Crystals of four elements: density of states near the Fermi level, degree of spin polarisation near the Fermi level and maximum atomic spin moment

The following table holds calculated density of states near the Fermi level, degree of spin polarisation near the Fermi level and maximum atomic spin moment for 7 crystals of four elements. We run all calculations with WC in Quantum ESPRESSO 7.5. We relax the crystal structures with PBE before these calculations.

```
crystal     structure  DOS within 0.2 eV of the Fermi level (states/eV per atom)  degree of spin polarisation (%)  max. spin moment of an atom (μB)
TiAlNiCu         P4mm                                                        0.8                               12                               0.3
Sr2MgReO6       Fm-3m                                                        0.4                               60                               0.4
LaYTi2O6           Pm                                                        0.3                               94                               0.5
KFeSeS             Cc                                                        0.5                               48                               2.1
Mn2Al4NiHg       Pmmm                                                        0.5                                6                               2.5
RbMnCuN2        P-4m2                                                        0.4                               89                               2.6
La2CrFeO6         R-3                                                        0.6                               12                               3.7
```

As a rule, where the density of states near the Fermi level is higher, the degree of spin polarisation near the Fermi level is lower. One departure is seen for TiAlNiCu, whose density of states near the Fermi level of 0.8 states/eV per atom is higher than the 0.5 states/eV per atom of Mn2Al4NiHg, while its degree of spin polarisation near the Fermi level of 12 % is higher than the 6 % of Mn2Al4NiHg.